Calculations with PET-OMat-S in UPET provided the elastic constant C12, formation energy and elastic constant C11 of 20 crystals that contain niobium, which are listed in the table below.

| crystal | structure | C12 (GPa) | formation energy (eV/atom) | C11 (GPa) |
|---|---|---|---|---|
| NbCr2WN2 | P4mm | 343 | -0.43 | 482.7 |
| TiTaNb5N7 | I4mm | 309 | -1.09 | 471.7 |
| TiNb2CN2 | I4mm | 231 | -1.06 | 488.2 |
| Ta2NbV3N6 | P-6 | 223 | -1.08 | 471.2 |
| NbW2CN2 | P-6m2 | 202 | -0.59 | 643.7 |
| TaNbN | P4/nmm | 197 | -0.72 | 372.2 |
| NbAl2Ru | I-4m2 | 179 | -0.35 | 206.9 |
| NbCo2Ag | Heusler | 171 | 0.16 | 209.5 |
| NbCu | NiAs type | 157 | 0.58 | 180.4 |
| TiNbAl2Ru4 | P4/mmm | 150 | -0.70 | 342.7 |
| TaNbP2 | P-6 | 147 | -0.39 | 162.6 |
| Ta2NbRu3 | P4/mmm | 146 | -0.28 | 330.7 |
| TiNbCo4 | F-43m | 138 | -0.24 | 310.8 |
| Nb6InSn | Pm-3 | 136 | -0.07 | 151.1 |
| NbRu3Si2 | P4/mmm | 127 | -0.51 | 386.0 |
| Nb3Sb | Pm-3n | 112 | -0.26 | 237.0 |
| NbSi2C3 | I-4m2 | 64 | 0.06 | 355.6 |
| NbAl | P4/mmm | 43 | -0.29 | 300.9 |
| Ba2NbAlSe6 | P4/mmm | 33 | -1.15 | 105.4 |
| Na3NbS4 | I-43m | 12 | -1.08 | 40.7 |

Of all entries, NbW2CN2 shows the highest elastic constant C11 and Na3NbS4 the lowest, with values of 643.7 GPa and 40.7 GPa. The elastic constant C11 and the elastic constant C12 tend to rise together: where the elastic constant C11 is higher, the elastic constant C12 is mostly higher too. The comparison of NbRu3Si2 with NbAl2Ru departs from the trend: the elastic constant C11 is 386.0 GPa for NbRu3Si2 and 206.9 GPa for NbAl2Ru, but the elastic constant C12 is 127 GPa and 179 GPa, so NbRu3Si2 has the lower value. NbSi2C3 and NbCu form a further exception: the higher elastic constant C11 belongs to NbSi2C3 (355.6 GPa compared with 180.4 GPa), yet its elastic constant C12 is lower (64 GPa compared with 157 GPa). The mean elastic constant C11 is 488.3 GPa among the 6 crystals that contain nitrogen and 237.2 GPa among the others.